This table holds the volume per atom, lattice parameter c and lattice parameter b that I calculated for 8 crystals of space group Pbcn. The calculations were done with PBE in GPAW.

```
crystal,volume per atom (Å³),c (Å),b (Å)
SiO2,7.98,4.5457,5.10
GeO2,9.56,4.8471,5.41
TiO2,10.50,4.9326,5.57
SnO2,12.25,5.2934,5.81
Mo2C,12.49,5.2176,6.06
W2C,12.59,5.2245,6.10
ZrO2,12.62,5.2596,5.78
In2O3,12.75,5.6685,5.58
```

In most cases I see a larger volume per atom go along with a larger lattice parameter c. SnO2 and W2C are an exception. SnO2 has the larger lattice parameter c (5.2934 Å against 5.2245 Å). Yet its volume per atom is smaller, at 12.25 Å³ against 12.59 Å³. For the series SiO2 7.98 Å³, GeO2 9.56 Å³, SnO2 12.25 Å³, in which one element moves down its group, I find that the volume per atom increases steadily. Of all the crystals, In2O3 has the largest volume per atom, at 12.75 Å³, and SiO2 has the smallest, at 7.98 Å³.

The densities here are likely slightly too low, since PBE usually gives volumes slightly larger than measured.